Using SevenNet-l3i5 in SevenNet 0.13.0, we computed the elastic constant C44, shear modulus and minimum optical phonon frequency of 16 crystals that contain aluminium. The table summarizes these results.

| crystal | structure | C44 (GPa) | shear modulus (GPa) | min. optical phonon at Γ (cm⁻¹) |
|---|---|---|---|---|
| Y2ScAlN4 | I4/mmm | 122 | 110 | -257.8 |
| Al2Pt9Ge | P-3m1 | 54 | 62 | -44.2 |
| AlGa3Sb3P | P3m1 | 19 | 20 | 37.1 |
| AlIn4P5 | R3m | 34 | 37 | 46.5 |
| AlGa6Sb7 | R3 | 15 | 17 | 52.2 |
| Al7Pd3 | Im-3m | 18 | 24 | 52.5 |
| AlGaAu2O4 | P-3m1 | 35 | 58 | 53.6 |
| ScAlCu2O4 | P-3m1 | 25 | 51 | 61.2 |
| Al6CoRu3 | P3m1 | 45 | 44 | 65.0 |
| Ta2Al3Co | R-3m | 76 | 77 | 70.2 |
| CaLiAlAu | F-43m | 15 | 13 | 89.5 |
| Sr2MnAlO6 | P4/mmm | 82 | 73 | 109.0 |
| Lu2ScAlO6 | R3 | 80 | 76 | 118.4 |
| Na2AlIn | F-43m | 14 | 8 | 118.8 |
| AlCuIrRu | P4mm | 106 | 64 | 128.7 |
| Sc2AlInO6 | R3 | 79 | 80 | 158.8 |

In most cases, the crystals with a higher shear modulus also have a higher elastic constant C44. Ta2Al3Co and AlCuIrRu form an exception. Ta2Al3Co leads in shear modulus, with 77 GPa against 64 GPa. Its elastic constant C44 is lower nonetheless, with 76 GPa against 106 GPa. We separate the 3 crystals that contain gallium from the rest. Their mean elastic constant C44 is 23 GPa, against 58 GPa for the others.

The phonon frequencies are tabulated below. A negative value represents an imaginary mode. Such a mode means the structure is not stable in this form.